For 8 crystals of space group P-6m2 we list here the mean nearest-neighbour distance, formation energy and density, which were obtained from calculations with r2SCAN+SOC, carried out in the unnamed code. The column of mean atomic masses is derived from the formulae and does not depend on the calculations.

| crystal | mean nearest-neighbour distance (Å) | formation energy (eV/atom) | density (g/cm³) | mean atomic mass (u) |
|---|---|---|---|---|
| ZrNbN2 | 2.23 | −1.570 | 7.80 | 53.04 |
| Ta2P3 | 2.37 | −0.718 | 8.93 | 90.96 |
| Nb4VC2N3 | 2.19 | −0.894 | 7.60 | 48.86 |
| W2P3 | 2.33 | −0.381 | 9.78 | 92.12 |
| TiTaC2 | 2.11 | −0.765 | 8.37 | 63.21 |
| TaNb4C2N3 | 2.22 | −0.927 | 9.25 | 61.86 |
| ZrHfN2 | 2.27 | −1.881 | 10.45 | 74.43 |
| HfTaCu2 | 2.79 | 0.309 | 12.62 | 121.63 |

Among these crystals the mean nearest-neighbour distance is largest for HfTaCu2, at 2.79 Å, and smallest for TiTaC2, at 2.11 Å. The mean atomic mass broadly follows the mean nearest-neighbour distance, so that crystals whose mean nearest-neighbour distance is larger tend to have a mean atomic mass that is higher too. The tendency does not hold everywhere. Compared with TiTaC2, ZrNbN2 has the larger mean nearest-neighbour distance (2.23 Å against 2.11 Å) but a mean atomic mass that is lower, 53.04 u against 63.21 u.